**Calculated formation energy and volume per atom for crystals of space group P4/nmm that contain oxygen**

Below are the formation energy and volume per atom of 7 crystals of space group P4/nmm that contain oxygen. The calculations used PBE+U as implemented in VASP. The mean atomic mass is not a calculated result. It follows directly from the formula.

```
crystal	mean atomic mass (u)	formation energy (eV/atom)	volume per atom (Å³)
VAg2GeO5	46.6	-1.60	13.89
LiFe2BiO4	49.0	-1.65	14.00
CdCo2SiO5	37.6	-1.88	11.72
Mn2CdGeO5	41.7	-1.89	13.18
CsLaCrO4	55.4	-2.64	16.25
LiYVO4	30.1	-2.94	11.88
Ba2VO3F	56.1	-3.13	16.30
```

The mean atomic mass and the volume per atom tend to rise together: a higher mean atomic mass usually comes with a larger volume per atom. CdCo2SiO5 and LiYVO4 go against this tendency. CdCo2SiO5 has the higher mean atomic mass (37.6 u against 30.1 u), yet its volume per atom is smaller: 11.72 Å³ against 11.88 Å³. Ba2VO3F has the largest volume per atom in the table, 16.30 Å³, and CdCo2SiO5 has the smallest volume per atom, 11.72 Å³.